## Table of substitution energy, distance to the site's neighbours, maximum atomic spin moment and change in volume per atom for rhenium-doped crystals

This table covers 6 rhenium-doped crystals. The substitution energy, distance to the site's neighbours, maximum atomic spin moment and change in volume per atom shown for each were calculated with r2SCAN, with VASP as the code.

```
crystal	crystal structure	defect	substitution energy (eV)	mean distance to neighbours (Å)	max. spin moment of an atom (μB)	change in volume (%)
CrSi2	P6_222	Re-doped, cell of 27 atoms	0.465	2.554	0.563	1.7
Cu2ZnSnSe4	I-42m	Re-doped, cell of 40 atoms	2.296	2.394	0.761	-1.4
Ni	fcc	Re-doped, cell of 27 atoms	0.507	2.475	0.805	1.5
SrCaOsH6	F-43m	Re-doped, cell of 36 atoms	2.212	1.775	0.904	1.0
NbCu3Se4	P-43m	Re-doped, cell of 32 atoms	3.622	2.400	1.250	0.0
Rb3Cr2Cl9	P6_3/mmc	Re-doped, cell of 28 atoms	3.598	2.399	2.923	0.3
```

Looking at the substitution energy, Re-doped NbCu3Se4 comes out on top with 3.622 eV, and Re-doped CrSi2 comes last with 0.465 eV. As a rule of thumb for this table, the higher the substitution energy, the smaller the change in volume per atom, although the trend is not strict. The trend does not hold for Re-doped NbCu3Se4 and Re-doped Cu2ZnSnSe4. The substitution energy is 3.622 eV for Re-doped NbCu3Se4 and 2.296 eV for Re-doped Cu2ZnSnSe4, while the change in volume per atom is 0.0 % for Re-doped NbCu3Se4, which is larger than the -1.4 % of Re-doped Cu2ZnSnSe4.